Here 10 elemental crystals appear with their longitudinal speed of sound, mean nearest-neighbour distance, Poisson's ratio and transverse speed of sound, each computed with revPBE using GPAW 26.7.0.

```
crystal	longitudinal speed of sound (km/s)	mean nearest-neighbour distance (Å)	Poisson's ratio	transverse speed of sound (km/s)
Au (fcc)	2.901	2.9699	0.43	1.0
Sn (diamond)	3.401	2.8971	0.25	2.0
Pt (fcc)	3.869	2.8176	0.39	1.6
Ge (diamond)	4.702	2.5135	0.22	2.8
Nb (bcc)	4.879	2.8757	0.42	1.8
W (bcc)	5.134	2.7639	0.29	2.8
Ir (fcc)	5.353	2.7419	0.24	3.1
Ti (fcc)	5.858	2.9256	0.34	2.9
Al (fcc)	6.510	2.8716	0.34	3.2
Si (diamond)	8.663	2.3810	0.21	5.3
```

The table shows a tendency for the mean nearest-neighbour distance to increase with the Poisson's ratio. Pt and Sn go against this tendency: Pt has the higher Poisson's ratio (0.39 against 0.25), yet its mean nearest-neighbour distance is smaller (2.8176 Å against 2.8971 Å).

Si shows the lowest Poisson's ratio, 0.21, and Au the highest, 0.43. Of the crystals, 3 have the diamond structure. Their mean Poisson's ratio is 0.23, compared with 0.35 for the rest.